Table of minimum direct gaps for 15 crystals of space group I-42d. The calculations were done in the unnamed code with r2SCAN. The mean atomic mass doesn't depend on the calculations at all. It follows from the formula.

| crystal | minimum direct gap (eV) | mean atomic mass (u) |
|---|---|---|
| HgZnTe2 | 0.55 | 130 |
| HfSe2 | 2.46 | 112 |
| InAgSe2 | 0.39 | 95 |
| MgZnTe2 | 2.42 | 86 |
| AlAgSe2 | 1.79 | 73 |
| AlInAs2 | 1.30 | 73 |
| BeSnAs2 | 1.21 | 69 |
| SnO2 | 2.96 | 50 |
| GeO2 | 4.81 | 35 |
| Zn2SiO4 | 3.49 | 32 |
| ZnCN2 | 4.26 | 26 |
| MgSiN2 | 4.28 | 20 |
| SiO2 | 6.57 | 20 |
| CO2 | 8.97 | 15 |
| BeCN2 | 4.36 | 12 |

Roughly speaking, minimum direct gap runs against mean atomic mass: a higher mean atomic mass mostly goes with a smaller minimum direct gap. Compare HfSe2 with BeSnAs2: mean atomic mass is 112 u and 69 u, minimum direct gap is 2.46 eV and 1.21 eV. So HfSe2 has the higher mean atomic mass but the larger minimum direct gap. GeO2 and ZnCN2 are another exception: GeO2 has the higher mean atomic mass (35 u against 26 u), yet its minimum direct gap is larger than that of ZnCN2 (4.81 eV against 4.26 eV). Of all crystals in the table, CO2 has the largest minimum direct gap (8.97 eV) and InAgSe2 the smallest minimum direct gap (0.39 eV). If we group the 3 crystals that contain carbon on their own, their minimum direct gap averages 5.86 eV. The others average 2.69 eV.